Results for crystals of space group Pmmm: formation energy and volume per atom

Below are the formation energy and volume per atom of 14 crystals of space group Pmmm. All values were calculated at the SevenNet-0 level with SevenNet.

```
crystal     formation energy (eV/atom)  volume per atom (Å³)
Mn2Fe4CoNi                       -0.01                11.713
CoNiMo2                          -0.02                13.151
MnNi5CuPt                        -0.02                11.823
Fe2PdPt                          -0.17                13.822
AlCuRh                           -0.32                16.114
CoPd3Si8                         -0.33                15.488
TiTaAl2                          -0.37                16.461
Si2GeSnO8                        -2.00                 9.645
BaSrTiSnO6                       -2.69                13.488
Hf2SiSnO8                        -2.72                11.537
BaSrZrSnO6                       -2.75                14.690
HfTa3O8                          -2.83                12.239
BaSrHfSnO6                       -2.83                14.401
Sc2TaNbO8                        -3.10                12.291
```

The highest formation energy in the table belongs to Mn2Fe4CoNi (-0.01 eV/atom), and the lowest to Sc2TaNbO8 (-3.10 eV/atom). The volume per atom does not follow the formation energy in any recognisable pattern here.

Calculations of this kind do not establish whether all of these crystals can actually be made, and some of them exist only on paper.